## Crystals of space group F-43m that contain sulfur compared by lattice parameters a

For 7 crystals of space group F-43m that contain sulfur we calculated the lattice parameters a with PBE, using VASP. The results are collected in the table below. Do not count the mean atomic mass among the computed results. It is fixed by the formula.

```
crystal  a (Å)  mean atomic mass (u)
VMoS4     7.06                    46
IrReS4    7.07                    84
TiSnS4    7.56                    49
MgSeS4    7.62                    39
GaS5      7.65                    38
CdSeS4    7.87                    53
ScGa5S    9.67                    61
```

The largest lattice parameter a in the table belongs to ScGa5S, and the smallest lattice parameter a belongs to VMoS4. No clear trend links mean atomic mass to lattice parameter a in this set of crystals.